Using the unnamed code, the shear modulus and mean nearest-neighbour distance were calculated at the r2SCAN level for 8 crystals of the NiAs type, and the values are summarised in the following table.

```
crystal  shear modulus (GPa)  mean nearest-neighbour distance (Å)
MoP                      154                               2.4566
ZrN                      153                               2.2944
MoN                      134                               2.1714
MoAs                     122                               2.5529
InN                       48                               2.3510
LaAs                      36                               3.1334
PdSb                      35                               2.7600
InSn                      11                               3.0818
```

Values of the mean nearest-neighbour distance range from 2.1714 Å for MoN to 3.1334 Å for LaAs. Broadly speaking, the mean nearest-neighbour distance and the shear modulus move in opposite directions: where the former is larger, the latter is usually lower. This tendency is not without exceptions. MoP has a larger mean nearest-neighbour distance than MoN (2.4566 Å against 2.1714 Å), yet its shear modulus is higher (154 GPa against 134 GPa).